## Calculated shear modulus and Debye temperature of crystals of space group Pmmm

The table below lists the shear modulus and Debye temperature of 8 crystals of space group Pmmm, all calculated with PBEsol in VASP.

| crystal | shear modulus (GPa) | elastic Debye temperature (K) |
|---|---|---|
| Pb4SeS3 | 32.19 | 224.61 |
| LiLaCdSb2 | 26.89 | 228.27 |
| Ag3Pt | 44.52 | 242.40 |
| TiTaW2 | 68.37 | 280.08 |
| LiLaCdAs2 | 36.21 | 284.56 |
| LiLaCdP2 | 39.30 | 329.27 |
| TaCoIrRu | 162.93 | 439.48 |
| YScInN3 | 114.13 | 601.07 |

Crystals with a higher shear modulus tend to have a higher Debye temperature as well, although the trend is not strict. Ag3Pt and LiLaCdAs2 are an example that does not fit. Although the shear modulus of Ag3Pt is higher (44.52 GPa, versus 36.21 GPa for LiLaCdAs2), its Debye temperature is lower (242.40 K, versus 284.56 K). TiTaW2 and LiLaCdP2 likewise do not follow this pattern. With 68.37 GPa, TiTaW2 has a higher shear modulus than LiLaCdP2, which has 39.30 GPa, but the Debye temperature of TiTaW2 (280.08 K) is lower than that of LiLaCdP2 (329.27 K). In the series LiLaCdP2 39.30 GPa, LiLaCdAs2 36.21 GPa, LiLaCdSb2 26.89 GPa, only one element changes, moving down its group of the periodic table, and the shear modulus decreases each time. At one end of the range is TaCoIrRu, whose shear modulus is highest in the table at 162.93 GPa, and at the other end is LiLaCdSb2, whose shear modulus is lowest, at 26.89 GPa. It helps to split the table in two. Of the crystals, 3 contain cadmium, and their mean shear modulus is 34.13 GPa, whereas the other crystals have a mean of 84.43 GPa.

These results do not show that every crystal listed can be made. Some of them have so far existed only on paper.